### Computed mean nearest-neighbour distance, elastic constant C33 and elastic constant C13 of selected crystals of space group P6_3mc

For 18 crystals of space group P6_3mc, the mean nearest-neighbour distance, elastic constant C33 and elastic constant C13 were calculated with PBEsol using the unnamed plane-wave code. The results are given in the table.

| crystal | mean nearest-neighbour distance (Å) | C33 (GPa) | C13 (GPa) |
|---|---|---|---|
| NaCdP | 2.6322 | 36.98 | 5.8 |
| NaZnP | 2.4896 | 55.84 | 6.3 |
| KSnSb | 3.1041 | 31.12 | 14.7 |
| KGeSb | 2.9527 | 42.33 | 15.5 |
| AlGaInSb3 | 2.6879 | 98.78 | 24.5 |
| SrNiO3 | 2.0076 | 214.42 | 25.6 |
| HgZnTe2 | 2.6773 | 81.49 | 29.0 |
| AlGaInAs3 | 2.4835 | 136.95 | 31.9 |
| LiLaGe | 2.8010 | 80.74 | 34.5 |
| Zn2CdSe3 | 2.4704 | 112.62 | 38.4 |
| AlGaInP3 | 2.3911 | 165.06 | 39.5 |
| ZnHgSe2 | 2.4952 | 100.99 | 39.8 |
| Zn2CdS3 | 2.3497 | 136.04 | 46.7 |
| AlGaInN3 | 1.9448 | 344.72 | 95.7 |
| AlGa2N3 | 1.9191 | 380.61 | 96.3 |
| AlIn2N3 | 2.0169 | 293.68 | 97.3 |
| TiAlMoC | 2.2584 | 314.20 | 106.7 |
| HfSiC2 | 1.9449 | 267.69 | 125.5 |

The mean nearest-neighbour distance ranges from 1.9191 Å for AlGa2N3 to 3.1041 Å for KSnSb. For most pairs of crystals in the table, the one with the higher elastic constant C33 has the smaller mean nearest-neighbour distance. One deviation concerns AlGaInSb3 and NaZnP: with 98.78 GPa against 55.84 GPa, AlGaInSb3 has the higher elastic constant C33, yet its mean nearest-neighbour distance, 2.6879 Å, is larger than the 2.4896 Å of NaZnP.